What follows is a table of 21 crystals of four elements together with their longitudinal speed of sound, volume per atom and minimum optical phonon frequency, each value calculated with MACE-MPA-0 in MACE.

```
crystal     structure  longitudinal speed of sound (km/s)  volume per atom (Å³)  min. optical phonon at Γ (cm⁻¹)
MgHg5Se3S3         Pm                                 3.1                  28.4                               19
LiPbIO           C2/m                                 2.2                  27.0                               35
Al2Ga4As5N       P3m1                                 4.9                  21.6                               35
Zn4Te2SeS        P2/m                                 3.9                  20.8                              −85
CaMgTi2P4      P4/mmm                                 6.7                  18.0                             −131
TaRhWMo         F-43m                                 5.0                  15.9                              113
BaZr2PbO6        Cmcm                                 5.4                  15.1                              −42
Zn2CdSnO4          Pm                                 3.8                  14.7                               58
Sr2ZrSnO6        C2/m                                 6.6                  14.0                               75
Ba2NbFeO6      P4/mmm                                 6.3                  14.0                             −113
Ba2TiRuO6        Amm2                                 5.8                  13.4                               19
ScNb2AlO8          Cm                                 7.6                  13.3                               98
Sc2SiSnO7          Cm                                 6.7                  13.3                               62
FeNi4Pd2Pt       P4mm                                 5.2                  12.9                              101
K2NbRuO6        Fm-3m                                 7.5                  12.8                              152
Fe3NiCuPt          Pm                                 4.9                  12.6                               77
Sc3Zn2InO8       R-3m                                 7.0                  12.5                               90
LaYAl2O6           R3                                 6.8                  12.0                              124
ZrNb2CN2        P-3m1                                 7.4                  11.6                               85
GdAlGa2O6          R3                                 6.3                  10.7                              126
Hf2SiGeO8         I-4                                 6.7                  10.3                              131
```

Looking at the minimum optical phonon frequency column, K2NbRuO6 stands at the top with 152 cm⁻¹, whereas CaMgTi2P4, at −131 cm⁻¹, has the lowest minimum optical phonon frequency of the table. For most pairs of crystals in the table, the one whose minimum optical phonon frequency is higher has the smaller volume per atom. One exception is TaRhWMo compared with Sc2SiSnO7. Although the minimum optical phonon frequency of TaRhWMo is higher, at 113 cm⁻¹ against 62 cm⁻¹, its volume per atom of 15.9 Å³ is larger than the 13.3 Å³ of Sc2SiSnO7. Averaged over the 3 crystals that contain barium, the minimum optical phonon frequency is −45 cm⁻¹. For the rest of the table the mean is 65 cm⁻¹.

The phonon frequencies are tabulated with imaginary values shown as negative, and a structure with any such value is not stable in the form that was calculated.